Transverse speed of sound, Young's modulus and formation energy of crystals of three elements, as calculated

What you see in the table are the transverse speed of sound, Young's modulus and formation energy of 8 crystals of three elements, calculated with PET-OMAD-S using UPET.

| crystal | structure | transverse speed of sound (km/s) | Young's modulus (GPa) | formation energy (eV/atom) |
|---|---|---|---|---|
| ScBN2 | Pna2_1 | 4.26 | 187.9 | -1.30 |
| MgMoN2 | P3m1 | 4.24 | 289.7 | -0.66 |
| SiGe2C | P-4m2 | 3.72 | 164.2 | 0.46 |
| Mg6SeS5 | P-62m | 3.71 | 103.3 | -1.43 |
| B4Sb3As | P-43m | 3.52 | 181.2 | 0.30 |
| LaScP | I4/mmm | 2.77 | 102.6 | -1.06 |
| LiLa2Ag3 | R-3m | 2.09 | 83.1 | -0.25 |
| NaInS2 | I-42d | 1.54 | 20.8 | -0.86 |

In general, a higher transverse speed of sound comes with a higher Young's modulus in this table, with some exceptions. One pair that breaks the pattern is ScBN2 and MgMoN2. The transverse speed of sound of ScBN2 is 4.26 km/s and that of MgMoN2 is 4.24 km/s, yet the Young's modulus of ScBN2, 187.9 GPa, is lower than the 289.7 GPa of MgMoN2. The Young's modulus is highest for MgMoN2 (289.7 GPa) and lowest for NaInS2 (20.8 GPa).